**Mean nearest-neighbour distance and elastic constant C11 of crystals that contain barium**

Here are 16 crystals that contain barium with their mean nearest-neighbour distance and elastic constant C11. The values were calculated with PBEsol, using the unnamed code.

| crystal | structure | mean nearest-neighbour distance (Å) | C11 (GPa) |
|---|---|---|---|
| Ba2HfTaO6 | Fm-3m | 2.2057 | 359.6 |
| Ba2ZrTaO6 | Fm-3m | 2.2055 | 348.1 |
| BaSrZr2O6 | Fm-3m | 2.2502 | 332.7 |
| Ba2TaGaO6 | P4/mmm | 2.1341 | 331.4 |
| Ba2NbAlO6 | P4/mmm | 2.1252 | 323.9 |
| Ba3ZrTi2O9 | P-3m1 | 2.1541 | 318.7 |
| Ba2ScSbO6 | P4/mmm | 2.1636 | 286.4 |
| Ba2InOsO6 | Fm-3m | 2.1665 | 284.8 |
| Ba3In2O6 | I4/mmm | 2.2396 | 142.6 |
| BaAuSi2Ge | I4mm | 2.6993 | 127.5 |
| Ba2CdSe2F2 | P-4m2 | 2.6376 | 93.5 |
| BaTaS3 | P6_3/mmc | 2.6544 | 91.5 |
| Ba8Bi4H2O | I4/mmm | 2.9324 | 65.7 |
| BaCl2 | P-62m | 3.1076 | 60.1 |
| Ba2Sb | I4/mmm | 3.5181 | 42.7 |
| BaI2 | P-62m | 3.5022 | 40.1 |

The mean nearest-neighbour distance is largest for Ba2Sb (3.5181 Å) and smallest for Ba2NbAlO6 (2.1252 Å). There is a tendency for a larger mean nearest-neighbour distance to go with a lower elastic constant C11. It is a tendency, not a strict rule. The tendency does not hold for Ba2HfTaO6 and Ba2NbAlO6. Although Ba2HfTaO6 has a larger mean nearest-neighbour distance (2.2057 Å against 2.1252 Å), its elastic constant C11 (359.6 GPa) is higher than that of Ba2NbAlO6 (323.9 GPa).